# Substitution energy and maximum gap near the Fermi level: results for bismuth-doped crystals

Below are 9 bismuth-doped crystals with their substitution energy and maximum gap near the Fermi level. We computed them with PBEsol, using GPAW 26.7.0.

| crystal | crystal structure | defect | substitution energy (eV) | max. gap near the Fermi level (eV) |
|---|---|---|---|---|
| MgZnSi2O6 | R3 | Bi-doped, cell of 40 atoms | 8.1 | 3.33 |
| V2Pb3O8 | C2 | Bi-doped, cell of 26 atoms | 1.4 | 2.52 |
| Mg2ZnO3 | P-3m1 | Bi-doped, cell of 24 atoms | 4.6 | 2.13 |
| K2PdCl4 | P4/mmm | Bi-doped, cell of 28 atoms | -0.3 | 1.55 |
| Mg2Pt3O8 | R-3m | Bi-doped, cell of 26 atoms | 4.2 | 1.16 |
| ZnSnO3 | C2/m | Bi-doped, cell of 30 atoms | 2.6 | 1.02 |
| Ba2TiSnO6 | Amm2 | Bi-doped, cell of 40 atoms | 7.2 | 0.99 |
| Si2GeN4 | Imma | Bi-doped, cell of 28 atoms | 6.0 | 0.57 |
| MgGeP2 | I-42d | Bi-doped, cell of 32 atoms | 1.6 | 0.53 |

Knowing the substitution energy of a crystal here does not tell much about its maximum gap near the Fermi level. Across the table, the maximum gap near the Fermi level ranges from 0.53 eV for Bi-doped MgGeP2 to 3.33 eV for Bi-doped MgZnSi2O6. For the 6 crystals that contain oxygen, the maximum gap near the Fermi level averages 1.86 eV. The remaining crystals average 0.88 eV.

Defect energies are for neutral defects, with atoms exchanged with the pure elements.